# Calculated lattice parameter a and formation energy of crystals of space group R32

The values in the table were not taken from experiment but calculated with r2SCAN+D3(BJ) in VASP 6.6.1: they gave the lattice parameter a and formation energy of 6 crystals of space group R32.

\begin{tabular}{lrr}
\hline
crystal & a (Å) & formation energy (eV/atom) \\
\hline
ZnSnO3 & 5.2593 & -1.786 \\
MgSnO3 & 5.2234 & -2.396 \\
GaB2N3 & 4.7146 & -0.613 \\
AlB2N3 & 4.6796 & -0.947 \\
ScB2N3 & 4.5671 & -0.994 \\
InB2N3 & 4.4289 & -0.303 \\
\hline
\end{tabular}

When the crystals were compared by formation energy and by lattice parameter a, a higher formation energy was mostly matched by a smaller lattice parameter a. Comparing GaB2N3 with ScB2N3 gave a counterexample. The formation energy of GaB2N3, −0.613 eV/atom, was higher than that of ScB2N3, −0.994 eV/atom, whereas its lattice parameter a, 4.7146 Å, was larger than the 4.5671 Å found for ScB2N3. In this set, the lattice parameter a ranged from 4.4289 Å for InB2N3 to 5.2593 Å for ZnSnO3.